Transverse speed of sound and minimum optical phonon frequency for a set of crystals with the cubic Laves structure that contain aluminium

Shown below are 9 crystals with the cubic Laves structure that contain aluminium with their transverse speed of sound and minimum optical phonon frequency. All values were calculated with PET-OMat-S using UPET.

```
crystal  transverse speed of sound (km/s)  min. optical phonon at Γ (cm⁻¹)
BaAl2                                3.05                             98.8
LuAl2                                3.11                            107.9
LaAl2                                3.17                            100.7
HfAl2                                3.37                            109.5
SrAl2                                3.69                            128.3
YAl2                                 3.98                            151.9
ZrAl2                                4.32                            152.5
CaAl2                                4.42                            178.4
ScAl2                                4.89                            164.6
```

Among these crystals, the transverse speed of sound is highest for ScAl2 and lowest for BaAl2, at 4.89 km/s and 3.05 km/s respectively. On the whole, the minimum optical phonon frequency and the transverse speed of sound rise together: where the minimum optical phonon frequency is higher, the transverse speed of sound is mostly higher too. LuAl2 and LaAl2 go against this tendency. The minimum optical phonon frequency of LuAl2 is higher (107.9 cm⁻¹ against 100.7 cm⁻¹), while its transverse speed of sound is lower: 3.11 km/s against 3.17 km/s.